Given below are maximum shift of a host atom and maximum atomic spin moment of 14 lithium vacancies, as calculated with r2SCAN using VASP.

```
crystal	crystal structure	defect	max. shift of a host atom (Å)	max. spin moment of an atom (μB)
Li3TaO4	I-43m	Li vacancy, cell of 31 atoms	0.132	0.141
LiNbO3	R3c	Li vacancy, cell of 39 atoms	0.142	0.117
Li2PtH4	I4/mmm	Li vacancy, cell of 27 atoms	0.133	0.179
LiInTe2	I-42d	Li vacancy, cell of 31 atoms	0.150	0.099
Li2TiO3	C2/c	Li vacancy (site 2 of 2), cell of 35 atoms	0.180	0.073
LiBr	wurtzite	Li vacancy, cell of 35 atoms	0.045	0.146
Li6VCl8	Fm-3m	Li vacancy, cell of 29 atoms	0.115	2.286
Li3AlGa2O6	C2/m	Li vacancy (site 2 of 2), cell of 35 atoms	0.074	0.112
Li2O	R-3m	Li vacancy, +1.6% biaxial strain in the (111) plane, cell of 23 atoms	0.198	0.186
Li14P2N6O3	P-3	Li vacancy (9-fold site), cell of 24 atoms	0.350	0.155
LiC	Immm	Li vacancy, cell of 31 atoms	0.234	0.091
Li3BiO4	P2/c	Li vacancy (site 2 of 3), cell of 31 atoms	0.263	0.189
LiO	P6_3/mmc	Li vacancy (site 1 of 2), cell of 31 atoms	0.121	0.067
LiF	rock salt	Li vacancy, cell of 31 atoms	0.080	0.088
```

No consistent trend links the maximum shift of a host atom to the maximum atomic spin moment across these crystals. The largest maximum shift of a host atom is found for the Li vacancy in Li14P2N6O3 (0.350 Å), the smallest for the Li vacancy in LiBr (0.045 Å).